Here are 11 crystals that contain scandium. For each one the table gives the band gap and effective hole mass. These are calculated values, from PBE runs in VASP 6.6.1. Before these calculations, each crystal structure had been relaxed with PBEsol.

| crystal | structure | band gap (eV) | hole mass (mₑ) |
|---|---|---|---|
| YSc2InN4 | I-4m2 | 0.74 | 0.409 |
| Sc3AlBN5 | Cm | 0.76 | 0.627 |
| Sc3Al2InN6 | C2/m | 0.83 | 0.301 |
| Y2ScInN4 | C2/m | 0.92 | 0.580 |
| YSc3GaInN6 | Cm | 1.12 | 0.611 |
| ScB4N5 | R3m | 1.37 | 0.756 |
| ScGaInN3 | P3m1 | 1.63 | 0.659 |
| ScGa5N6 | R3 | 2.25 | 0.550 |
| Sc2GaInO6 | P-6m2 | 2.45 | 1.196 |
| ScInO3 | R32 | 2.96 | 1.429 |
| ScInSi2O7 | C2 | 3.71 | 2.304 |

Here effective hole mass and band gap mostly rise together. A larger effective hole mass usually comes with a larger band gap. Compare Sc3AlBN5 and ScGa5N6. Sc3AlBN5 has the larger effective hole mass, 0.627 mₑ against 0.550 mₑ. But its band gap, 0.76 eV, is smaller than the 2.25 eV of ScGa5N6. The mean band gap is 3.04 eV for the 3 crystals that contain oxygen, and 1.20 eV for the rest.